### Crystals of four elements: volume per atom and net spin moment per atom

Calculations with PBE, carried out in VASP 6.6.1, yielded the volume per atom and net spin moment per atom of the 14 crystals of four elements shown in the table. The column of mean atomic mass is taken from the formulae and does not depend on the calculations.

```
crystal                 volume per atom (Å³)  mean atomic mass (u)  net moment per atom (μB)
Fe4AuPC2 (I4/mcm)                       10.8                  59.4                      1.06
Y4Co16B3C (P-6m2)                       12.3                  56.0                      0.59
Ta2AlCo8Ir (Cm)                         12.3                  87.7                      0.55
Ti2V2Co5Ru3 (P6_3/mmc)                  13.3                  66.3                      0.46
V3Al2Cd6Fe2 (I-43m)                     17.6                  76.4                      0.45
ZrTi6CrC4 (P-6m2)                       13.1                  39.9                      0.20
Zr3Fe3Si10Ge2 (P2)                      14.7                  48.2                      0.15
YSc2TiO6 (R32)                          12.5                  32.3                      0.10
Co2Ni4W6B (Fd-3m)                       12.6                 112.8                      0.09
TiV2WS8 (C2/m)                          18.4                  49.2                      0.09
Zr2GaNi12Sn11 (P-6m2)                   16.3                  87.0                      0.02
Y2CoNi2P5 (Ibam)                        14.8                  50.9                      0.00
CaIn4Cd2Ni7 (Ibam)                      16.8                  81.1                      0.00
FeAuPd2Ge2 (Pnma)                       15.4                 101.8                      0.00
```

Ta2AlCo8Ir and YSc2TiO6 are nearly alike in volume per atom (12.3 Å³ and 12.5 Å³) yet differ clearly in net spin moment per atom (0.55 μB and 0.10 μB). In most cases, the net spin moment per atom is smaller where the volume per atom is larger. The tendency is not followed by V3Al2Cd6Fe2 and Co2Ni4W6B. Although the volume per atom of V3Al2Cd6Fe2 is larger (17.6 Å³ against 12.6 Å³), its net spin moment per atom is larger than that of Co2Ni4W6B (0.45 μB against 0.09 μB).